## Table of interlayer binding energy, band gap and layer spacing for sheets that contain arsenic

Below are calculated interlayer binding energy, band gap and layer spacing for 6 sheets that contain arsenic. The values come from PBE+D3(BJ) calculations run in VASP 6.6.1.

```
crystal                             form  binding energy of the two layers (J/m²)  band gap (eV)  layer spacing (Å)
VAsBr      turned 180°, As over a hollow                                   0.5752           0.00             6.1632
ZrAsBr           turned 180°, As over As                                   0.3117           0.86             6.4277
Zn2AsBr             parallel, Br over Zn                                   0.2870           0.00             6.8137
Cd2AsBr             parallel, Cd over Br                                   0.2671           0.00             7.1446
SbAsTeSe2           parallel, Se over As                                   0.3679           0.50             9.7676
BiAsTeSe2           parallel, Te over Bi                                   0.3852           0.47             9.7887
```

Band gap and interlayer binding energy show no consistent trend with respect to each other here.